**Calculated Young's modulus, Debye temperature and mean nearest-neighbour distance for crystals of space group R-3m that contain platinum**

This table holds Young's modulus, Debye temperature and mean nearest-neighbour distance of 11 crystals of space group R-3m that contain platinum. Each value is a PET-OMAD-S result from UPET.

```
crystal     Young's modulus (GPa)  elastic Debye temperature (K)  mean nearest-neighbour distance (Å)
Co4CuPt3O8                    262                         475.14                                 1.90
CoPtO2                        274                         458.14                                 1.91
Al4CuPt                       115                         348.38                                 2.50
Cu5Pt3                        188                         313.36                                 2.61
Cu2AgPt                       153                         291.94                                 2.65
NbPt                          181                         281.00                                 2.82
Ag5Pt3                        143                         252.53                                 2.80
Pd5Pt3                        145                         248.98                                 2.75
NaPt2S3                        43                         188.66                                 2.44
AuPt                          109                         184.37                                 2.79
NaPt4Sb2                       44                         140.07                                 2.70
```

Of all entries, CoPtO2 shows the highest Young's modulus (274 GPa) and NaPt2S3 the lowest (43 GPa). As a rule, where the Young's modulus is higher, the Debye temperature is higher too. The tendency does not always hold. For NbPt, the Young's modulus is higher than for Al4CuPt (181 GPa against 115 GPa), and still its Debye temperature is lower (281.00 K against 348.38 K).